Table of density, band gap and Debye temperature for crystals that contain selenium

Each row holds one of 12 crystals that contain selenium. The columns give density, band gap and Debye temperature. The values come from calculations with PBE in VASP. Measured band gaps are usually larger than those from PBE. Measured volumes are usually a little smaller than those from PBE. Densities from PBE are thus slightly low.

| crystal | density (g/cm³) | band gap (eV) | elastic Debye temperature (K) |
|---|---|---|---|
| MgZnCdHgSe4 (Pm) | 5.399 | 0.5 | 197.13 |
| Cd3Se2S (I-4m2) | 5.115 | 0.6 | 191.05 |
| K4SeS (P4/mmm) | 2.015 | 2.2 | 210.83 |
| Mg4TeSe3 (P-43m) | 3.344 | 2.1 | 232.45 |
| Zn2BeSeS2 (P3m1) | 4.046 | 1.9 | 361.85 |
| Y2CdSe4 (spinel) | 4.899 | 0.6 | 207.69 |
| Zn4HgTeSe4 (Imm2) | 5.763 | 0.4 | 221.83 |
| NaInSe (P4/mmm) | 3.756 | 0.0 | 169.81 |
| LiPSe2 (Cc) | 3.696 | 0.9 | 224.91 |
| Cd4Se3S (Pm-3m) | 6.493 | 0.0 | 248.39 |
| CaCdSeS (Pmm2) | 3.571 | 1.7 | 166.11 |
| LiPSe2 (P4/mmm) | 4.450 | 0.0 | 355.83 |

The Debye temperature ranges from 166.11 K for CaCdSeS to 361.85 K for Zn2BeSeS2. Sorting the table by the density does not bring the Debye temperatures into any clear order.